## Comparison of crystals of space group I422 by lattice parameter a and density

For 10 crystals of space group I422, the lattice parameter a and density given below were calculated with SevenNet-0 in SevenNet.

| crystal | a (Å) | density (g/cm³) |
|---|---|---|
| MnAl4Cu | 5.804 | 4.132 |
| YAl3Te4 | 8.091 | 5.096 |
| ZnCdCu2F8 | 5.314 | 5.266 |
| YGa3Te4 | 8.098 | 5.974 |
| YIn3Te4 | 8.001 | 6.396 |
| In4CuAg | 6.859 | 7.939 |
| In4NiAg | 6.758 | 8.166 |
| MnCoSn4 | 6.525 | 8.411 |
| HgRhPb4 | 7.506 | 11.994 |
| HgPtPb4 | 7.626 | 12.458 |

The lattice parameter a ranges from 5.314 Å for ZnCdCu2F8 to 8.098 Å for YGa3Te4. Between the density and the lattice parameter a of these crystals there is no clear connection. Along the series YAl3Te4 8.091 Å, YGa3Te4 8.098 Å, YIn3Te4 8.001 Å, only one element changes, moving down a group, but the lattice parameter a does not change in one direction.